**Films with (11-20) faces and their work function and density of states near the Fermi level**

VASP calculations with optB86b-vdW supplied the work function and density of states near the Fermi level of the 10 films with (11-20) faces tabulated below. The geometries used here come from an earlier relaxation with PBEsol.

| crystal | crystal structure | film | work function (eV) | DOS within 0.2 eV of the Fermi level (states/eV per atom) |
|---|---|---|---|---|
| K2Sn2TeC(11-20) | P3m1 | 5.7 Å | 2.255 | 0.26 |
| WSiC2(11-20) | P3m1 | 9.3 Å | 4.758 | 0.35 |
| NiS(11-20) | R3m | 14.1 Å | 5.416 | 0.42 |
| ZnAl4Pd(11-20) | R-3m | 8.3 Å | 4.558 | 0.45 |
| Al3CoCu(11-20) | P3m1 | 8.1 Å | 4.751 | 0.47 |
| TaN(11-20) | WC type | 7.3 Å | 4.645 | 0.53 |
| TiMoC(11-20) | P3m1 | 7.5 Å | 3.781 | 0.77 |
| NiCu(11-20) | R-3m | 7.4 Å | 4.654 | 0.99 |
| CoAg(11-20) | WC type | 9.3 Å | 4.451 | 1.22 |
| CoRh(11-20) | R-3m | 7.8 Å | 4.614 | 1.56 |

The work function gives little guide to the density of states near the Fermi level here. TaN(11-20) and CoRh(11-20) have nearly the same work function, 4.645 eV and 4.614 eV, but clearly different densities of states near the Fermi level, 0.53 states/eV per atom and 1.56 states/eV per atom.